Listed below are the density of states near the Fermi level, change in volume per atom, substitution energy and distance to the site's neighbours of 13 molybdenum-doped crystals that contain carbon, as calculated with r2SCAN in VASP.

| crystal | crystal structure | defect | DOS within 0.4 eV of the Fermi level (states/eV per atom) | change in volume (%) | substitution energy (eV) | mean distance to neighbours (Å) |
|---|---|---|---|---|---|---|
| Zr3VC4 | Pm-3m | Mo-doped, cell of 32 atoms | 0.4 | 0.3 | 0.3 | 2.313 |
| TaVC | P-3m1 | Mo-doped, cell of 24 atoms | 0.4 | 0.8 | 0.4 | 2.113 |
| Cr23C6 | Fm-3m | Mo-doped, cell of 29 atoms | 0.8 | 1.8 | 0.5 | 2.158 |
| Nb2VCN2 | P-6m2 | Mo-doped, cell of 24 atoms | 0.3 | 1.0 | 0.6 | 2.142 |
| Zr2NbC2N | P-3m1 | Mo-doped, cell of 24 atoms | 0.2 | −0.7 | 1.4 | 2.273 |
| TiC | rock salt | Mo-doped, cell of 32 atoms | 0.2 | −0.1 | 1.4 | 2.161 |
| HfNbC2 | R-3m | Mo-doped, cell of 28 atoms | 0.3 | −0.6 | 1.5 | 2.250 |
| NbC | rock salt | Mo-doped, cell of 32 atoms | 0.4 | −0.5 | 1.5 | 2.232 |
| Hf2Ta3NbC6 | P2/m | Mo-doped, cell of 24 atoms | 0.3 | −0.5 | 1.8 | 2.266 |
| TiNbC2 | R-3m | Mo-doped, cell of 28 atoms | 0.3 | 0.0 | 2.2 | 2.202 |
| HfTi2CN2 | P-3m1 | Mo-doped, cell of 24 atoms | 0.3 | 0.3 | 2.4 | 2.231 |
| Zr2Al4C5 | R-3m | Mo-doped, cell of 33 atoms | 0.2 | −1.5 | 2.4 | 2.312 |
| Hf2NbCN2 | P3m1 | Mo-doped, cell of 24 atoms | 0.3 | −0.7 | 3.1 | 2.295 |

Crystals with a larger change in volume per atom tend to have a smaller distance to the site's neighbours. Counter to the trend, Mo-doped Zr3VC4 shows a distance to the site's neighbours of 2.313 Å, which is larger than the 2.250 Å found for Mo-doped HfNbC2, even though Mo-doped Zr3VC4 has the larger change in volume per atom (0.3 % against −0.6 %). The defect energies are stated for neutral defects, with atoms exchanged with the pure elements.